Table: maximum atomic spin moment and maximum gap near the Fermi level for point defects in crystals that contain nitrogen

Runs with PBEsol in GPAW 26.7.0 give the maximum atomic spin moment and maximum gap near the Fermi level of 17 point defects in crystals that contain nitrogen shown below.

| crystal | crystal structure | defect | max. spin moment of an atom (μB) | max. gap near the Fermi level (eV) |
|---|---|---|---|---|
| MnN2O6 | Pa-3 | Ag-doped, cell of 36 atoms | 4.176 | 1.10 |
| AlN | wurtzite | Fe-doped, −0.5% biaxial strain in the (0001) plane, cell of 36 atoms | 3.623 | 1.21 |
| AlBN2 | P3m1 | Fe-doped, −1.6% biaxial strain in the (0001) plane, cell of 36 atoms | 3.323 | 1.54 |
| InAlN2 | P3m1 | Co-doped, cell of 36 atoms | 2.578 | 0.43 |
| Zn3MoN4 | Pmn2_1 | O-doped, cell of 32 atoms | 0.295 | 2.04 |
| BN | Cmc2_1 | B vacancy, −3% biaxial strain in the (10-10) plane, cell of 31 atoms | 0.236 | 4.29 |
| Si3N4 | P6_3/m | far pair of C dopants, cell of 28 atoms | 0.224 | 2.87 |
| Mg4HfN4 | P-43m | C-doped, cell of 36 atoms | 0.190 | 1.62 |
| HfSi5N8 | I-4 | N vacancy (next to 3 Si), cell of 27 atoms | 0.177 | 1.24 |
| SiGeN2O | P2_1 | N vacancy (next to 1 Ge and 2 Si), cell of 29 atoms | 0.139 | 1.62 |
| B2PN | P3m1 | P vacancy, cell of 35 atoms | 0.135 | 0.47 |
| ScAl4InN6 | Cm | Cd-doped, cell of 36 atoms | 0.131 | 2.24 |
| Ge2N2O | Cmc2_1 | N vacancy, cell of 29 atoms | 0.108 | 1.27 |
| AlB3N4 | Amm2 | N vacancy (next to 4 B), cell of 47 atoms | 0.088 | 1.95 |
| ScInN2 | P-3m1 | Sc vacancy (site 1 of 2), cell of 35 atoms | 0.081 | 1.18 |
| Ge2SiN4 | I-42d | 25% In | 0.076 | 1.58 |
| Si3Ge3N8 | C2 | In-doped, cell of 28 atoms | 0.054 | 2.14 |

The maximum atomic spin moment and the maximum gap near the Fermi level show no clear relation here.